Listed here are formation energy, Drude plasma energy and product of resistivity and mean free path for 6 crystals of space group Imm2 that contain titanium. They were obtained from calculations with VASP at the PBE level.

```
crystal	formation energy (eV/atom)	Drude plasma energy (eV)	resistivity × mean free path (×10⁻¹⁶ Ω m²)
Hf3Ti	0.03	3.78	13.95
ZrTi3	0.05	3.50	12.70
HfTi3	0.03	3.67	12.57
Ti3Ag	0.08	2.38	13.08
TiAl2Cu	-0.18	4.67	9.04
Zr3Ti	0.04	3.61	13.37
```

In this table the formation energy is highest for Ti3Ag and lowest for TiAl2Cu, with values of 0.08 eV/atom and -0.18 eV/atom. A higher formation energy mostly goes with a lower Drude plasma energy in this set.